**Sheets that contain sulfur: net spin moment per atom and work function**

The net spin moment per atom and work function given here for 14 sheets that contain sulfur are computed values. They come from PBEsol calculations carried out with GPAW.

| crystal | net moment per atom (μB) | work function (eV) |
|---|---|---|
| CrBiS4 | 0.34 | 6.18 |
| Ta2VS6 | 0.13 | 5.98 |
| Hf2VSnS8 | 0.08 | 5.92 |
| Hf2MoSnS8 | 0.05 | 5.86 |
| TaVSn2S8 | 0.11 | 5.82 |
| Nb2CrS6 | 0.36 | 5.79 |
| HfTiMoS6 | 0.10 | 5.70 |
| Ga2Ni2S4BrCl3 | 0.01 | 5.66 |
| VSnSeS3 | 0.11 | 5.63 |
| Ti2VSnSe4S4 | 0.09 | 5.59 |
| TaCrS4 | 0.44 | 5.59 |
| NbCrS4 | 0.38 | 5.58 |
| Hf3VSe7S | 0.10 | 5.52 |
| VPtSe2S2 | 0.19 | 5.34 |

Of all crystals listed, TaCrS4 has the largest net spin moment per atom (0.44 μB). Ga2Ni2S4BrCl3 has the smallest net spin moment per atom (0.01 μB). No clear trend links the work function to the net spin moment per atom here. 4 crystals in the table contain chromium. Their mean net spin moment per atom is 0.38 μB. The remaining crystals average 0.10 μB. Ti2VSnSe4S4 and NbCrS4 have nearly the same work function, at 5.59 eV and 5.58 eV. Their net spin moments per atom differ clearly, at 0.09 μB and 0.38 μB.